# Minimum direct gaps of crystals of space group Cm

Calculations with HSE06@PBE in GPAW 26.7.0 give the minimum direct gaps of the 9 crystals of space group Cm listed here. All structures used here had previously been relaxed with r2SCAN+D3(BJ). The mean atomic mass requires no calculation beyond the formula, so it is not a computed result.

| crystal | minimum direct gap (eV) | mean atomic mass (u) |
|---|---|---|
| AlGaBN3 | 3.72 | 24.9 |
| W3SeS5 | 2.30 | 87.9 |
| Nb2SeS3Br4 | 2.05 | 68.1 |
| Mo4SeS7 | 1.95 | 57.3 |
| WMo3Se7S | 1.85 | 88.0 |
| WMoSe4 | 1.74 | 99.3 |
| GeSn2Se5S | 1.12 | 81.9 |
| BiSb3Te2Se4 | 0.86 | 114.5 |
| Bi3SbTe5S | 0.60 | 141.9 |

The largest minimum direct gap in the table belongs to AlGaBN3 (3.72 eV), the smallest to Bi3SbTe5S (0.60 eV). As a rule, a higher mean atomic mass goes with a smaller minimum direct gap, though the pattern is not strict. One counterexample is W3SeS5, whose mean atomic mass of 87.9 u is higher than that of Mo4SeS7 (57.3 u), although its minimum direct gap, 2.30 eV, is larger than the 1.95 eV of Mo4SeS7.